Crystals of four elements: density, elastic constant C13 and maximum zone-centre phonon frequency without LO shift from calculation

Using PET-OMat-S as implemented in UPET, we computed the density, elastic constant C13 and maximum zone-centre phonon frequency without LO shift of 15 crystals of four elements, and the table shows them side by side.

```
crystal              density (g/cm³)  C13 (GPa)  max. phonon at Γ, no LO shift (cm⁻¹)
La3Al2FeO9 (P4/mmm)              6.6         88                                   714
Sr3HfMn2O9 (P4/mmm)              6.1         64                                   698
TiNb3C2N2 (P-6m2)                7.2        156                                   697
La2NiGeO6 (P4/mmm)               7.1        102                                   689
Ga2InAsN2 (P3m1)                 5.9         54                                   598
CrWMo2N4 (P3m1)                 10.4        155                                   578
Nb2CrWN2 (P4mm)                 10.3        163                                   548
Hf4NbCrN6 (P-3m1)               11.8        192                                   544
ZrCdSeO2 (P4/mmm)                5.5         20                                   479
Al2InSb2As (I-4m2)               4.5         38                                   324
AlIn3SbAs3 (R3m)                 5.0         26                                   300
Mg4SnTeSe4 (R3m)                 4.7         32                                   297
Ti2TaNbRu4 (P4/mmm)             10.5        180                                   259
VCo2MoSb4 (P-6m2)                8.4        107                                   258
ZrInCuBi (P4/nmm)                9.3         69                                   173
```

A higher density generally goes with a higher elastic constant C13 here, although individual crystals may not follow it. ZrCdSeO2 and Al2InSb2As do not fit the pattern. The density of ZrCdSeO2, 5.5 g/cm³, is higher than that of Al2InSb2As, 4.5 g/cm³, but its elastic constant C13 is lower: 20 GPa versus 38 GPa. ZrInCuBi and TiNb3C2N2 likewise do not follow the rule. The density of ZrInCuBi is 9.3 g/cm³ and thus higher than that of TiNb3C2N2 at 7.2 g/cm³, whereas the elastic constant C13 of ZrInCuBi, 69 GPa, is lower than that of TiNb3C2N2, 156 GPa. No other crystal in the table reaches the density of Hf4NbCrN6, 11.8 g/cm³, and none falls below that of Al2InSb2As, 4.5 g/cm³. Those that contain chromium, 3 in all, reach a mean density of 10.8 g/cm³, while the remaining crystals average 6.7 g/cm³.